Using GPAW 26.7.0 and revPBE, we calculated the density, volume per atom and lattice parameter c for 10 crystals of the NiAs type, and the table shows the results. The mean atomic mass is not a calculated result. It follows directly from each crystal's formula.

| crystal | mean atomic mass (u) | density (g/cm³) | volume per atom (Å³) | c (Å) |
|---|---|---|---|---|
| WC | 98 | 15.24 | 10.67 | 5.766 |
| HfN | 96 | 13.38 | 11.94 | 5.479 |
| PtSn | 157 | 12.34 | 21.11 | 5.535 |
| CoSe | 69 | 7.65 | 14.98 | 5.250 |
| ZrTe | 109 | 7.48 | 24.28 | 7.945 |
| ZrSe | 85 | 6.98 | 20.24 | 7.475 |
| TiSe | 63 | 6.00 | 17.54 | 6.851 |
| YTe | 108 | 5.98 | 30.08 | 7.726 |
| ZrS | 62 | 5.73 | 17.86 | 7.092 |
| SnSe | 99 | 5.67 | 28.97 | 7.516 |

WC has the highest density in the table, at 15.24 g/cm³, and SnSe the lowest, at 5.67 g/cm³. A larger volume per atom mostly comes with a lower density. Not every crystal fits. PtSn has a volume per atom of 21.11 Å³ and TiSe one of 17.54 Å³, so the volume per atom of PtSn is larger. Yet the density of PtSn is higher: 12.34 g/cm³ against 6.00 g/cm³. PtSn is the denser of the two even though each of its atoms has more room. The reason is that its atoms are heavier on average, 157 u against 63 u for TiSe. Density is mean atomic mass divided by volume per atom, so the heavier atoms more than make up for the extra volume. In ZrS 5.73 g/cm³, ZrSe 6.98 g/cm³, ZrTe 7.48 g/cm³, one element moves down its group while the rest stay the same, and each step raises the density.

revPBE usually gives volumes slightly larger than measured ones, and therefore densities that are slightly too low.